Table of band gap and electron affinity for single layers

Using VASP at the SCAN level, the band gap and electron affinity were obtained for 13 single layers. They are listed below. All structures were first relaxed using PBEsol.

```
crystal      band gap (eV)  electron affinity (eV)
BiSbS3                 0.8                    5.17
BiSbSe3                0.8                    4.95
NiBr2                  2.0                    4.56
Bi3SbTe6               1.0                    4.38
BiSbTe3                0.9                    4.36
BP                     1.1                    4.15
BAs                    1.0                    4.09
SiGe5P6                2.0                    3.85
GaIn5Te6               1.8                    3.78
GaIn5Te4Se2            1.9                    3.78
W2MoTe6                1.3                    3.57
AlBP2                  1.9                    3.53
AlP                    2.8                    2.78
```

The electron affinity ranges from 2.78 eV for AlP to 5.17 eV for BiSbS3. The band gap tends to fall as the electron affinity rises. The tendency does not hold for NiBr2 and W2MoTe6. Although NiBr2 has the larger electron affinity of the two (4.56 eV, 3.57 eV), its band gap of 2.0 eV is larger than the 1.3 eV of W2MoTe6. The 4 crystals that contain antimony have a mean electron affinity of 4.71 eV. The others average 3.79 eV.